This table gives calculated values of the mean nearest-neighbour distance and density for 7 crystals of two elements. The calculations were carried out with RPBE in VASP. The mean atomic mass needs no calculation, since it is determined by the formula of each crystal.

| crystal | mean nearest-neighbour distance (Å) | density (g/cm³) | mean atomic mass (u) |
|---|---|---|---|
| RhIr (P4/mmm) | 2.73 | 16.94 | 147.56 |
| TaB (rock salt) | 2.31 | 12.90 | 95.88 |
| TaP (rock salt) | 2.54 | 10.68 | 105.96 |
| GaRu (CsCl type) | 2.64 | 9.99 | 85.40 |
| Cu2Te (I4_1/amd) | 2.55 | 6.41 | 84.90 |
| ZrB2 (P6/mmm) | 2.08 | 5.98 | 37.61 |
| CaTe (rock salt) | 3.24 | 4.08 | 83.84 |

In this set, CaTe stands at the top in mean nearest-neighbour distance, with 3.24 Å, and ZrB2 at the bottom, with 2.08 Å. Sorting the crystals by mean atomic mass reveals no consistent pattern in their mean nearest-neighbour distance. The crystals Cu2Te and CaTe have nearly the same mean atomic mass (84.90 u and 83.84 u), but clearly different values of mean nearest-neighbour distance (2.55 Å and 3.24 Å).